Crystals that contain antimony: volume per atom and band gap

In this exercise we work with 8 crystals that contain antimony, whose volume per atom and band gap were computed at the r2SCAN+D3(BJ) level in the unnamed plane-wave code. Unlike the other columns, the mean atomic mass comes from the chemical formula, not from the calculations.

```
crystal      structure  volume per atom (Å³)  mean atomic mass (u)  band gap (eV)
MgSb2O6       P4_2/mnm                  11.1                    40           2.21
B6Sb5P            P31m                  16.6                    59           0.94
GaAlSb2          P-4m2                  28.7                    85           0.78
Mg2BiSb3O12       Cmm2                  11.5                    45           1.23
InSbTe2Se          R3m                  30.1                   114           0.39
In6SbAs2P3        P31m                  27.7                    88           0.34
Sb2O3            P-3m1                  13.9                    58           0.64
SnSb2O4           R-3m                  15.7                    61           0.00
```

Of all entries, MgSb2O6 shows the largest band gap (2.21 eV), while SnSb2O4 shows the smallest (0.00 eV). Next, set mean atomic mass against band gap. On the whole, the crystals with a higher mean atomic mass are those with a smaller band gap. Compare InSbTe2Se with SnSb2O4. With 114 u against 61 u, InSbTe2Se has the higher mean atomic mass, and still its band gap is larger: 0.39 eV against 0.00 eV.